**Worked example: maximum gap near the Fermi level and maximum atomic spin moment of point defects in crystals that contain potassium**

The table below lists the maximum gap near the Fermi level and maximum atomic spin moment of 17 point defects in crystals that contain potassium, all calculated with r2SCAN in GPAW.

| crystal | crystal structure | defect | max. gap near the Fermi level (eV) | max. spin moment of an atom (μB) |
|---|---|---|---|---|
| KNa4Cl5 | R-3m | Cd-doped, cell of 30 atoms | 3.4 | 0.27 |
| KAlSiO4 | P6_3 | Sb-doped, cell of 42 atoms | 2.3 | 0.16 |
| KH2N | P2_1/m | N interstitial, cell of 33 atoms | 1.8 | 0.18 |
| KAgO2 | Cmcm | 25% Sr | 1.1 | 0.21 |
| KNO3 | R3m | Sr-doped, cell of 35 atoms | 3.3 | 0.07 |
| K2MgZnF6 | Fm-3m | 25% Tl | 3.4 | 0.33 |
| K4CdP2 | R-3m | K vacancy (9-fold site), cell of 27 atoms | 1.1 | 0.07 |
| KNaCl2 | P4/mmm | Te-doped, cell of 32 atoms | 3.1 | 0.38 |
| KVH3 | cubic perovskite | Mo-doped, cell of 40 atoms | 1.8 | 2.53 |
| KCSN | Pbcm | K vacancy, cell of 31 atoms | 4.3 | 0.06 |
| KNbO3 | R3m | Ti-doped, cell of 35 atoms | 2.5 | 0.06 |
| KGaF4 | I-4m2 | Zn-doped, cell of 30 atoms | 5.2 | 0.25 |
| K3NbO8 | I-42m | 16.7% Ca | 2.9 | 0.41 |
| KCl | rock salt | K vacancy, cell of 31 atoms | 5.9 | 0.05 |
| CsKHCl | P4mm | H vacancy, cell of 31 atoms | 2.2 | 0.01 |
| K2S | antifluorite | P-doped, cell of 24 atoms | 1.7 | 0.28 |
| K2NaAlF6 | Fm-3m | Pb-doped, cell of 40 atoms | 6.3 | 0.19 |

Splitting the table helps: the 3 crystals that contain fluorine average 5.0 eV in maximum gap near the Fermi level, while the others average 2.7 eV. The maximum gap near the Fermi level does not follow the maximum atomic spin moment in any clear way for these crystals.